Below are 10 point defects in crystals that contain scandium. Their outward shift of the neighbours and maximum shift of a host atom were calculated with SevenNet-0. The program was SevenNet.

```
crystal    crystal structure                                               defect  mean outward shift of neighbours (Å)  max. shift of a host atom (Å)
ScZn3GaO6                R3m    Ga-on-Zn antisite (site 3 of 3), cell of 33 atoms                                -0.105                           0.11
ScFeO3                   R3c                  Fe-on-Sc antisite, cell of 40 atoms                                -0.043                           0.07
YScInN3                 P3m1                  Sc-on-In antisite, cell of 24 atoms                                -0.040                           0.06
ScAs               rock salt                         Sc vacancy, cell of 31 atoms                                 0.022                           0.09
YSc4In2N7                 Cm     Y-on-Sc antisite (site 4 of 4), cell of 28 atoms                                 0.072                           0.08
Sc3InN4                 R-3m           N vacancy (next to 6 Sc), cell of 31 atoms                                 0.080                           0.09
ScAl2InN4               P3m1  N vacancy (next to 3 Al and 1 In), cell of 31 atoms                                 0.081                           0.23
ScInO3                   R3m                         Sc vacancy, cell of 34 atoms                                 0.095                           0.13
ScAlN2                    Cm           Sc vacancy (site 3 of 3), cell of 35 atoms                                 0.125                           0.17
Sc2SeO2               I4/mmm                          O vacancy, cell of 24 atoms                                 0.223                           0.25
```

The largest outward shift of the neighbours in the table belongs to the O vacancy in Sc2SeO2, at 0.223 Å. The smallest belongs to the Ga-on-Zn antisite in ScZn3GaO6, at -0.105 Å. As a rule, a larger maximum shift of a host atom goes with a larger outward shift of the neighbours in this table. An exception is the Ga-on-Zn antisite in ScZn3GaO6. Its maximum shift of a host atom of 0.11 Å is larger than the 0.08 Å of the Y-on-Sc antisite in YSc4In2N7. Its outward shift of the neighbours of -0.105 Å is smaller than the 0.072 Å of the Y-on-Sc antisite in YSc4In2N7.